# Results for sulfur-doped crystals: substitution energy, distance to the site's neighbours and change in volume per atom

The table lists the calculated substitution energy, distance to the site's neighbours and change in volume per atom of 8 sulfur-doped crystals. All values were obtained with MACE-MPA-0+D3(BJ) in MACE 0.3.16.

```
crystal     crystal structure                     defect  substitution energy (eV)  mean distance to neighbours (Å)  change in volume (%)
Si3Ge3N8                   C2  S-doped, cell of 28 atoms                     2.194                             2.17                   4.9
Al2GaN3                I4/mmm  S-doped, cell of 30 atoms                     2.788                             2.26                   5.2
YAl3N4                   P3m1  S-doped, cell of 32 atoms                     1.060                             2.27                   3.5
MoSe2                P6_3/mmc  S-doped, cell of 24 atoms                    −0.384                             2.42                  −0.7
Al2AsP                    R3m  S-doped, cell of 28 atoms                    −1.190                             2.43                  −1.5
ZrO2                   P2_1/c  S-doped, cell of 24 atoms                     4.223                             2.56                   2.9
InSe                 P6_3/mmc  S-doped, cell of 32 atoms                    −0.168                             2.56                  −0.7
Cs3RbI2Br2               R-3m  S-doped, cell of 32 atoms                     2.138                             3.45                  −0.1
```

With 4.223 eV, S-doped ZrO2 has the highest substitution energy of all crystals in the table, whereas the substitution energy of S-doped Al2AsP is lowest, at −1.190 eV. In general, a larger change in volume per atom is accompanied by a higher substitution energy. One deviation from the trend is found when S-doped Si3Ge3N8 is compared with S-doped ZrO2: with a larger change in volume per atom (4.9 % against 2.9 %), S-doped Si3Ge3N8 nevertheless has a substitution energy that is lower (2.194 eV against 4.223 eV). The defects considered carry no charge, and the pure elements were taken as the reservoirs for exchanged atoms.